## Electron affinity, band gap and ionisation energy across films that contain sulfur

This memo reports electron affinity, band gap and ionisation energy for 10 films that contain sulfur. All values come from r2SCAN calculations in VASP 6.6.1. A prior PBE relaxation fixes the structures used here.

```
crystal           crystal structure    film  electron affinity (eV)  band gap (eV)  ionisation energy (eV)
AuPS4(100)                      I-4  13.1 Å                     5.4            0.7                     6.0
TiSnS4(110)                    Imma   5.1 Å                     5.2            1.1                     6.3
Cd2HgSeS2(11-20)               P3m1   6.4 Å                     4.3            1.6                     5.9
SnS(010)                       Pnma   8.0 Å                     4.0            1.3                     5.2
AlCuS2(110)                   I-42d   9.4 Å                     4.0            1.7                     5.7
Pb6SeS5(010)                   C2/m  12.8 Å                     3.4            1.4                     4.8
Al2SeS(100)                  Pmn2_1   3.7 Å                     3.3            2.6                     5.8
ScTlS2(11-20)              P6_3/mmc   3.8 Å                     3.1            3.0                     6.1
Mg2SeS(11-20)                   R3m   6.2 Å                     2.9            3.3                     6.2
MgS(001)                  rock salt   7.8 Å                     2.4            3.4                     5.8
```

A larger electron affinity usually goes with a smaller band gap in this set. Compare Cd2HgSeS2(11-20) and SnS(010). The electron affinity of Cd2HgSeS2(11-20) is larger, 4.3 eV against 4.0 eV, yet its band gap of 1.6 eV is larger than the 1.3 eV of SnS(010).